### Table: band gaps for crystals of space group Cm

Below are calculated band gaps for 10 crystals of space group Cm. The method throughout is G0W0@HSE06, and the code is VASP. We did not relax the structures again here. They come from an earlier relaxation with r2SCAN. We list the mean atomic mass for reference only, since it comes from the formula and not from the calculations.

| crystal | mean atomic mass (u) | band gap (eV) |
|---|---|---|
| In3SbAsP | 95 | 0.488 |
| ZnAu2SnSe3S | 106 | 0.701 |
| ZnAg2SnSe3S | 84 | 0.971 |
| B3SbAsP | 43 | 1.407 |
| Ga3SbAsP | 73 | 1.530 |
| Al3SbAsP | 51 | 1.749 |
| YSc2InN4 | 44 | 2.153 |
| AlGa3Te2S4 | 62 | 3.761 |
| Mg2AlGa3O8 | 29 | 5.877 |
| Mg2Al3GaO8 | 23 | 7.225 |

No crystal in the table has a band gap above that of Mg2Al3GaO8 (7.225 eV) or below that of In3SbAsP (0.488 eV). The mean atomic mass and the band gap mostly move in opposite directions here, with a few crystals out of step. For AlGa3Te2S4 and B3SbAsP the rule breaks down. The mean atomic mass is 62 u for AlGa3Te2S4 and 43 u for B3SbAsP, while the band gap is 3.761 eV for AlGa3Te2S4 and 1.407 eV for B3SbAsP, so the band gap of AlGa3Te2S4 is larger.